Listed here are the electron affinity, ionisation energy and band gap of 16 films that contain gallium. Each value was computed with PBE in CP2K. The structures were not relaxed with the method used here. They were relaxed with LDA first.

| crystal | crystal structure | film | electron affinity (eV) | ionisation energy (eV) | band gap (eV) |
|---|---|---|---|---|---|
| ScGaN2(11-20) | R-3m | 7.7 Å | 3.1 | 3.89 | 0.8 |
| GaCuSe2(110) | I-42d | 3.9 Å | 3.6 | 5.50 | 1.9 |
| Ga3AlN4(010) | Cm | 7.9 Å | 3.6 | 5.69 | 2.1 |
| GaInSbAs(11-20) | R3m | 4.3 Å | 3.6 | 5.02 | 1.4 |
| Ga2AsP(11-20) | R3m | 3.9 Å | 3.7 | 5.42 | 1.7 |
| GaInSb2(11-20) | P3m1 | 4.4 Å | 3.8 | 5.06 | 1.3 |
| GaSb(110) | zinc blende | 8.6 Å | 3.8 | 4.42 | 0.6 |
| Ga2InAs3(100) | Imm2 | 8.1 Å | 3.9 | 4.90 | 1.0 |
| AgGaS2(110) | I-42d | 5.9 Å | 4.2 | 5.91 | 1.7 |
| AlGaInN3(001) | P2_1 | 9.8 Å | 4.3 | 6.03 | 1.7 |
| GaInAsN(11-20) | R3m | 7.4 Å | 4.4 | 4.99 | 0.6 |
| Ga5AsP2N2(11-20) | R3m | 5.4 Å | 4.4 | 5.15 | 0.7 |
| GaAlP2(11-20) | P3m1 | 5.7 Å | 4.6 | 5.82 | 1.2 |
| Ga3SbP2(11-20) | P3m1 | 6.0 Å | 4.9 | 5.13 | 0.2 |
| Ga3AsP2(11-20) | P3m1 | 5.8 Å | 5.0 | 5.24 | 0.3 |
| Al2Ga3As2P3(11-20) | R3m | 5.8 Å | 5.1 | 5.43 | 0.3 |

Ga3AlN4(010) has the largest band gap in the table, 2.1 eV. Ga3SbP2(11-20) has the smallest band gap, 0.2 eV. In general, the larger the band gap, the smaller the electron affinity. This does not hold for AgGaS2(110) and ScGaN2(11-20). AgGaS2(110) has the larger band gap of the two, 1.7 eV against 0.8 eV. Its electron affinity of 4.2 eV is larger than the 3.1 eV of ScGaN2(11-20). The table can be split by whether the crystals contain phosphorus. The 6 that do have a mean band gap of 0.7 eV. The others have a mean of 1.3 eV.